Ruthenium vacancies: defect formation energy and maximum shift of a host atom

For 11 ruthenium vacancies we calculated the defect formation energy and maximum shift of a host atom with PBE in Quantum ESPRESSO, and the results are gathered in the table below.

| crystal | crystal structure | defect | defect formation energy (eV) | max. shift of a host atom (Å) |
|---|---|---|---|---|
| Ru4Ge3C | R3 | Ru vacancy (site 1 of 2), cell of 31 atoms | 0.8 | 0.33 |
| Al2RhRu | Pm | Ru vacancy (site 1 of 3), cell of 23 atoms | 1.3 | 0.03 |
| Ru | fcc | Ru vacancy, cell of 26 atoms | 2.5 | 0.03 |
| RhRu | R-3m | Ru vacancy, cell of 31 atoms | 2.0 | 0.03 |
| Ru6WMo | P-6m2 | Ru vacancy (site 1 of 2), cell of 23 atoms | 2.8 | 0.05 |
| AlCuRu | half-Heusler | Ru vacancy, cell of 23 atoms | -0.8 | 0.79 |
| TiTaRu2 | Heusler | Ru vacancy, cell of 31 atoms | 1.5 | 0.09 |
| RuGe | P2_13 | Ru vacancy, cell of 31 atoms | 0.1 | 0.17 |
| Al2Ru | I4/mmm | Ru vacancy, cell of 26 atoms | 0.9 | 0.07 |
| Al6NiRh2Ru3 | Immm | Ru vacancy (14-fold site), cell of 23 atoms | 1.5 | 0.06 |
| ZrRu | CsCl type | Ru vacancy, cell of 31 atoms | 0.6 | 0.05 |

The defect formation energy ranges from -0.8 eV for the Ru vacancy in AlCuRu up to 2.8 eV for the Ru vacancy in Ru6WMo. As a rule of thumb for this table, a larger maximum shift of a host atom goes along with a lower defect formation energy, though not in every case. One exception to this is the Ru vacancy in TiTaRu2, which has a larger maximum shift of a host atom than the Ru vacancy in ZrRu (0.09 Å against 0.05 Å), yet its defect formation energy of 1.5 eV is higher than the 0.6 eV of the Ru vacancy in ZrRu. Each defect is neutral, and its energy is computed for atoms exchanged with the pure elements.